Below are 8 films with (11-20) faces. For each, the ionisation energy, electron affinity, surface energy and minimum direct gap were calculated. The calculations used r2SCAN+D3(BJ)-ATM in the unnamed plane-wave code.

| crystal | crystal structure | film | ionisation energy (eV) | electron affinity (eV) | surface energy (J/m²) | minimum direct gap (eV) |
|---|---|---|---|---|---|---|
| KSrCO3F(11-20) | P-6m2 | 7.8 Å | 5.684 | 1.457 | 0.6 | 4.229 |
| KBrO3(11-20) | R3m | 17.8 Å | 6.663 | 2.352 | 0.3 | 4.311 |
| Sc3AlN4(11-20) | R-3m | 7.7 Å | 3.433 | 2.883 | 3.2 | 0.556 |
| LiTaO3(11-20) | R3c | 10.4 Å | 7.241 | 3.226 | 1.6 | 4.015 |
| ZnAlPS(11-20) | R3m | 17.2 Å | 6.048 | 3.818 | 0.9 | 2.507 |
| In4AsP3(11-20) | P3m1 | 6.3 Å | 5.619 | 4.127 | 0.8 | 1.544 |
| GaIn4P5(11-20) | R3m | 6.1 Å | 5.452 | 4.571 | 0.9 | 1.081 |
| BP(11-20) | R-3m | 6.4 Å | 5.377 | 4.784 | 2.3 | 0.786 |

Where the minimum direct gap is larger, the ionisation energy is mostly higher too. KSrCO3F(11-20) and LiTaO3(11-20) break the tendency. With 4.229 eV, the minimum direct gap of KSrCO3F(11-20) is larger than the 4.015 eV of LiTaO3(11-20). Its ionisation energy, 5.684 eV, is lower than the 7.241 eV of LiTaO3(11-20). Split the table in two. The 3 crystals that contain oxygen average 4.185 eV in minimum direct gap. The others average 1.295 eV.